### Calculated volume per atom, minimum direct gap and formation energy of crystals of space group P3m1

For 10 crystals of space group P3m1, we calculated volume per atom, minimum direct gap and formation energy with PBE in CP2K. The results are in the table. The mean atomic mass was not computed. It is taken from each formula.

```
crystal   volume per atom (Å³)  minimum direct gap (eV)  formation energy (eV/atom)  mean atomic mass (u)
Cd7HgSe8                30.187                     0.17                     -0.6071                   101
AlGa7P8                 20.968                     1.29                     -0.4767                    48
GaInBN3                 11.283                     0.68                     -0.0233                    40
YScGaN3                 12.031                     1.84                     -1.1877                    41
Al3BN4                   9.510                     4.35                     -1.1538                    18
Ba2SbI                  53.350                     1.54                     -1.4242                   131
Si5Sn                   22.839                     0.35                      0.1252                    43
Ga3AlN4                 11.591                     2.07                     -0.6879                    37
YInO3                   13.383                     1.75                     -2.4156                    50
Zn3TeSeS                24.535                     0.26                     -0.6718                    72
```

A larger volume per atom tends to go with a higher mean atomic mass. Not all crystals follow this. Si5Sn has a larger volume per atom than YInO3, 22.839 Å³ against 13.383 Å³. Its mean atomic mass, 43 u, is still lower than the 50 u of YInO3. Of all crystals here, Ba2SbI has the largest volume per atom (53.350 Å³) and Al3BN4 the smallest volume per atom (9.510 Å³).